A table of distance to the site's neighbours and change in volume per atom for tin-doped crystals

For 12 tin-doped crystals we list here the distance to the site's neighbours and change in volume per atom, which were obtained from calculations with PBE, carried out in VASP 6.6.1.

\begin{tabular}{lrrrr}
\hline
crystal & crystal structure & defect & mean distance to neighbours (Å) & change in volume (\%) \\
\hline
Al2GaInN4 & R3m & Sn-doped, cell of 32 atoms & 2.10 & 0.4 \\
TaNb3N4 & P-6m2 & Sn-doped, cell of 32 atoms & 2.38 & 1.5 \\
GaBP2 & P-4m2 & Sn-doped, cell of 32 atoms & 2.47 & 1.5 \\
In4Sb3P & P-43m & Sn-doped, cell of 32 atoms & 2.83 & 0.7 \\
Ga2In2As3P & R3m & Sn-doped, cell of 32 atoms & 2.72 & 1.5 \\
Sc2AlN3 & Immm & Sn-doped, cell of 30 atoms & 2.22 & 0.4 \\
Li4GaAu2Pb & R3m & Sn-doped, cell of 32 atoms & 3.00 & -1.1 \\
TaNbB2O8 & I-4m2 & Sn-doped, cell of 48 atoms & 2.15 & 1.0 \\
AlGa3SbAs3 & P3m1 & Sn-doped, cell of 32 atoms & 2.69 & 2.0 \\
MgZnO2 & P-4m2 & Sn-doped, cell of 32 atoms & 2.24 & 3.3 \\
ScGaCu2O4 & P-3m1 & Sn-doped, cell of 32 atoms & 2.15 & 2.2 \\
Al6Sb4AsP & C222 & Sn-doped, cell of 24 atoms & 2.67 & 0.1 \\
\hline
\end{tabular}

As far as this set of crystals is concerned, the change in volume per atom gives no clear indication of the distance to the site's neighbours. Of the crystals listed, Sn-doped Li4GaAu2Pb has the largest distance to the site's neighbours, 3.00 Å, and Sn-doped Al2GaInN4 the smallest, at 2.10 Å. A mean distance to the site's neighbours of 2.18 Å is found for the 3 crystals that contain oxygen, and of 2.56 Å for the rest.